### Computed band gap, density and volume per atom for selected crystals that contain chlorine

The table below listed the band gap, density and volume per atom of 12 crystals that contain chlorine, all calculated with r2SCAN+rVV10 in the unnamed plane-wave code.

<table>
<tr><th>crystal</th><th>band gap (eV)</th><th>density (g/cm³)</th><th>volume per atom (Å³)</th></tr>
<tr><td>CrCl3 (R-3)</td><td>2.4</td><td>2.98</td><td>22.1</td></tr>
<tr><td>Cs2RbCl3 (R-3m)</td><td>4.5</td><td>3.14</td><td>40.3</td></tr>
<tr><td>ZrCl4 (P2/c)</td><td>3.9</td><td>2.85</td><td>27.2</td></tr>
<tr><td>YCuCl4 (I-4)</td><td>2.2</td><td>3.72</td><td>21.9</td></tr>
<tr><td>CoCl2 (R-3m)</td><td>1.5</td><td>3.50</td><td>20.5</td></tr>
<tr><td>YBeCl5 (P4/mmm)</td><td>2.5</td><td>3.03</td><td>21.6</td></tr>
<tr><td>MnCl2 (R-3m)</td><td>2.7</td><td>3.08</td><td>22.6</td></tr>
<tr><td>YCl (R-3m)</td><td>0.0</td><td>3.73</td><td>27.7</td></tr>
<tr><td>ScCl3 (R-3)</td><td>4.1</td><td>2.46</td><td>25.6</td></tr>
<tr><td>HgGeCl4 (I-4)</td><td>2.0</td><td>4.34</td><td>26.5</td></tr>
<tr><td>CrCl3 (C2/m)</td><td>2.4</td><td>2.96</td><td>22.2</td></tr>
<tr><td>KCl (rock salt)</td><td>5.8</td><td>2.04</td><td>30.3</td></tr>
</table>

Reading down the column, we found the largest band gap for KCl (5.8 eV) and the smallest band gap for YCl (0.0 eV). As a rule, though not without exceptions, the crystals with the higher density were those with the smaller band gap.

One exception was Cs2RbCl3. Its density of 3.14 g/cm³ was higher than the 2.96 g/cm³ of CrCl3 (C2/m), but its band gap of 4.5 eV was larger than the 2.4 eV of CrCl3 (C2/m). The 3 crystals that contain yttrium had a mean band gap of 1.6 eV, against 3.3 eV for the rest.